# Calculated formation energy, Debye temperature and elastic constant C12 of crystals that contain aluminium

Here are 12 crystals that contain aluminium, each with its formation energy, Debye temperature and elastic constant C12 as calculated with SevenNet-l3i5+D3(BJ) in SevenNet.

| crystal | formation energy (eV/atom) | elastic Debye temperature (K) | C12 (GPa) |
|---|---|---|---|
| Al4GaP5 (I-4) | -0.5577 | 476.31 | 64 |
| Zn2AlAgS4 (I-42m) | -0.8407 | 291.58 | 68 |
| Al5GaN6 (R3) | -1.3890 | 821.99 | 143 |
| Zn2AlAgO4 (I-42m) | -1.6297 | 323.66 | 124 |
| Y2AlGa3In2O12 (R3) | -2.3304 | 497.88 | 157 |
| Y2Al3GaIn2O12 (R3) | -2.5998 | 545.89 | 162 |
| LaAl2BiO6 (P4/mmm) | -2.7861 | 579.46 | 165 |
| Mg4Al6SO12 (I-43m) | -2.8549 | 552.21 | 79 |
| RbHf2AlO6 (P4/mmm) | -2.9580 | 484.96 | 82 |
| Sr3TaAl3Si2O14 (P321) | -3.1253 | 479.34 | 64 |
| ScAlO3 (R3c) | -3.3275 | 765.15 | 175 |
| LaYScAlO6 (R3) | -3.3631 | 506.61 | 116 |

The 3 crystals that contain yttrium have a mean elastic constant C12 of 145 GPa, the rest one of 107 GPa. Ordering the crystals by rising elastic constant C12 puts them roughly in order of rising Debye temperature too. The tendency does not hold for Zn2AlAgO4 and Mg4Al6SO12. With 124 GPa, Zn2AlAgO4 has a higher elastic constant C12 than Mg4Al6SO12 (79 GPa), while its Debye temperature, 323.66 K, is lower than that of Mg4Al6SO12 (552.21 K). Likewise, Y2Al3GaIn2O12 has a higher elastic constant C12 than Al5GaN6, at 162 GPa against 143 GPa, and still a lower Debye temperature, at 545.89 K against 821.99 K. These calculations do not show whether all of these crystals can be made. Some of them exist only on paper.